So far, 6 crystals that contain molybdenum have been calculated with PW91 in GPAW, and their maximum atomic spin moment and density of states near the Fermi level are listed in the table. As input, the calculations used structures previously relaxed with PBEsol. The mean atomic mass is not a calculated result but follows from the formula.

| crystal | structure | max. spin moment of an atom (μB) | DOS within 0.2 eV of the Fermi level (states/eV per atom) | mean atomic mass (u) |
|---|---|---|---|---|
| Co3Ru2Mo | P3m1 | 1.238 | 1.162 | 79.1 |
| Co4Ir2WMo | Amm2 | 0.568 | 0.775 | 112.5 |
| Rb2HgMoF6 | Fm-3m | 1.653 | 0.764 | 58.1 |
| MoO2 | I4_1/amd | 1.613 | 0.461 | 42.6 |
| MnMoB2O6 | R-3 | 4.229 | 0.441 | 26.9 |
| MoO2 | rutile | 1.697 | 0.386 | 42.6 |

At 4.229 μB, the maximum atomic spin moment of MnMoB2O6 is the largest in the set, while Co4Ir2WMo comes lowest with 0.568 μB. In general, the maximum atomic spin moment is smaller where the mean atomic mass is higher, with some exceptions. Against this trend, Rb2HgMoF6 has a higher mean atomic mass than MoO2 (I4_1/amd) (58.1 u and 42.6 u), but its maximum atomic spin moment of 1.653 μB is larger than the 1.613 μB of MoO2 (I4_1/amd). Averaged over the 3 crystals that contain oxygen, the maximum atomic spin moment is 2.513 μB, compared with 1.153 μB for all others.